For 9 films that contain carbon, we calculated the density of states near the Fermi level and work function. The calculations used PBEsol and were carried out in VASP 6.6.1.

| crystal | crystal structure | film | DOS within 0.2 eV of the Fermi level (states/eV per atom) | work function (eV) |
|---|---|---|---|---|
| NbV3C2(10-10) | – | 10 Å, Nb at the surface | 0.741 | 3.4 |
| ScBC(11-20) | P6_3/mmc | 7.3 Å | 0.438 | 3.5 |
| Zr3CN2(10-10) | P-3m1 | 5.6 Å | 0.509 | 3.6 |
| Hf2Ti2C3N(11-20) | R-3m | 7.9 Å | 0.300 | 3.7 |
| TaNbVC3(010) | Imm2 | 6.6 Å | 0.494 | 3.8 |
| ZrTa2C3(001) | I4/mmm | 13.5 Å | 0.341 | 3.8 |
| Ta3WC2(10-10) | – | 11 Å, W at the surface | 0.573 | 4.1 |
| VSiC2(11-20) | P3m1 | 4.7 Å | 0.389 | 4.6 |
| Mo5Ge2C3(11-20) | – | 7 Å, Ge at the surface | 0.607 | 4.7 |

There is no clear link between the work function and the density of states near the Fermi level in these crystals. NbV3C2(10-10) has the highest density of states near the Fermi level in the table. The lowest belongs to Hf2Ti2C3N(11-20).